### Density of states near the Fermi level and maximum atomic spin moment across a set of crystals that contain titanium

For 6 crystals that contain titanium, we collect here the density of states near the Fermi level and maximum atomic spin moment as calculated with vdW-DF-cx using SIESTA. The crystal structures had been relaxed beforehand with PBEsol.

```
crystal           DOS within 0.2 eV of the Fermi level (states/eV per atom)  max. spin moment of an atom (μB)
TiRu2BiO6 (R3)                                                          0.5                              0.45
Ti2AlGaO6 (R3)                                                          0.5                              0.88
SrTi3O6 (P4/mmm)                                                        0.4                              1.60
Zr2TiMoN4 (P3m1)                                                        0.7                              0.11
BaTi3O6 (P4/mmm)                                                        0.4                              1.52
CaTi3O6 (P4/mmm)                                                        0.4                              1.62
```

- Looking down the table, the crystals with a higher density of states near the Fermi level mostly show a smaller maximum atomic spin moment.
- The maximum atomic spin moment spans from 0.11 μB for Zr2TiMoN4 up to 1.62 μB for CaTi3O6.
- Down the group, the maximum atomic spin moment decreases step by step: CaTi3O6 1.62 μB, SrTi3O6 1.60 μB, BaTi3O6 1.52 μB.